Computed density, effective electron mass and band gap across crystals that contain lutetium

Listed below are the density, effective electron mass and band gap of 10 crystals that contain lutetium. The numbers come from calculations with PBE as the method and VASP as the code. The mean atomic mass in the table is not a calculated result but follows directly from the formula.

```
crystal    structure  density (g/cm³)  electron mass (mₑ)  mean atomic mass (u)  band gap (eV)
LaLuO3          C2/m             8.10                1.32                 72.38            3.9
Lu2YAl3O9       Cmmm             7.32                0.47                 44.25            3.0
LuAgF4          R-3m             6.80                0.58                 59.81            2.3
La2LuAlO6     P4/mmm             7.28                0.70                 57.58            2.2
LuBiO3          P3m1            10.05                0.39                 86.39            2.0
LuScIn2O6      P-3m1             6.63                0.31                 54.56            1.9
LuSc2BiO6        R32             7.26                0.56                 56.99            1.8
LuYGaN3         Imm2             8.09                0.34                 62.60            1.2
Lu2ScInN4        R3m             9.14                0.38                 70.72            0.9
LuHS          P4/nmm             7.94                0.35                 69.35            0.4
```

As a rule, where the band gap is larger, the effective electron mass is larger too. The tendency does not hold for LuScIn2O6 compared with Lu2ScInN4. With 1.9 eV its band gap is larger than the 0.9 eV of Lu2ScInN4, while its effective electron mass of 0.31 mₑ is smaller than 0.38 mₑ. A mean band gap of 2.5 eV is found for the 6 crystals that contain oxygen, compared with 1.2 eV for all others. In the band gap column, the top value is found for LaLuO3 and the bottom value for LuHS, 3.9 eV and 0.4 eV respectively.

PBE usually gives volumes slightly larger than measured, and so densities slightly too low.